## Effective hole mass, density and mean nearest-neighbour distance in crystals that contain oxygen

This table covers 12 crystals that contain oxygen. It shows effective hole mass, density and mean nearest-neighbour distance. Each value is a PBEsol result from Quantum ESPRESSO 7.5.

| crystal | structure | hole mass (mₑ) | density (g/cm³) | mean nearest-neighbour distance (Å) |
|---|---|---|---|---|
| ZrHf2SnO8 | Immm | 1.888 | 7.742 | 2.0738 |
| SrLaGaO4 | I4mm | 2.258 | 6.500 | 2.1026 |
| Li2CdGeO4 | C2/m | 1.490 | 5.327 | 1.9791 |
| LaScB2O6 | R-3 | 1.783 | 4.285 | 1.5599 |
| Si2GePbO8 | P3m1 | 2.303 | 3.081 | 1.6794 |
| NbCuO3 | R-3c | 2.046 | 6.217 | 1.9620 |
| CuAgO | Cmme | 0.217 | 7.118 | 1.9089 |
| LaScO3 | R3c | 1.017 | 5.862 | 2.1234 |
| ScGa2BiO6 | R3 | 1.958 | 7.191 | 1.9989 |
| Cr2CuAgO4 | C2/m | 1.239 | 6.283 | 1.9399 |
| Sc3Zn2AlO8 | R-3m | 0.932 | 4.465 | 1.9833 |
| LiO | P-62m | 1.437 | 2.364 | 1.7632 |

Si2GePbO8 has the largest effective hole mass in the table, at 2.303 mₑ. CuAgO has the smallest effective hole mass, at 0.217 mₑ. Effective hole mass and density do not follow each other in any clear way in this set. By effective hole mass, SrLaGaO4 and Si2GePbO8 are almost equal (2.258 mₑ and 2.303 mₑ). By density, they are not: 6.500 g/cm³ against 3.081 g/cm³.